For 12 crystals that contain gallium, the table gives the minimum direct gap, density and mean nearest-neighbour distance as we calculate them with vdW-DF3-opt2, using Quantum ESPRESSO 7.5. The mean atomic mass does not come from the calculations: it follows from the formula.

```
crystal       structure  minimum direct gap (eV)  density (g/cm³)  mean nearest-neighbour distance (Å)  mean atomic mass (u)
AlGaSbP            P3m1                      0.2            4.212                                2.453                 62.36
Ga4SbP3           P-43m                      0.3            4.568                                2.425                 61.70
Ga4AsP3           P-43m                      1.1            4.398                                2.386                 55.84
Li2Ga2TeS3           C2                      2.4            3.551                                2.371                 47.14
LiGaSeS      I2_12_12_1                      2.4            3.625                                2.365                 46.92
GaCuS2            I-42d                      0.7            4.393                                2.291                 49.35
GaN           rock salt                      2.5            7.274                                2.122                 41.87
Li2Ga2TeO3           C2                      1.9            3.959                                1.958                 41.12
GaN         zinc blende                      1.6            6.028                                1.957                 41.87
GaN            wurtzite                      1.8            6.029                                1.955                 41.87
Ga2O3              R-3c                      2.8            6.338                                1.935                 37.49
GaN            P4_2/mnm                      1.8            5.760                                1.925                 41.87
```

The minimum direct gap is largest for Ga2O3, at 2.8 eV, and smallest for AlGaSbP, at 0.2 eV. The mean atomic mass tends to fall as the minimum direct gap rises: where the minimum direct gap is larger, the mean atomic mass is mostly lower.

The tendency does not hold for Li2Ga2TeS3 and GaN (zinc blende). Although Li2Ga2TeS3 has the larger minimum direct gap of the two, 2.4 eV against 1.6 eV, its mean atomic mass of 47.14 u is higher than the 41.87 u of GaN (zinc blende). The tendency fails for LiGaSeS and GaN (wurtzite) too. Here LiGaSeS reaches the larger minimum direct gap (2.4 eV against 1.8 eV), and yet the mean atomic mass of LiGaSeS is higher than that of GaN (wurtzite), at 46.92 u compared with 41.87 u. For the remaining crystals the mean minimum direct gap is 2.0 eV, while for the 3 that contain phosphorus it is 0.5 eV.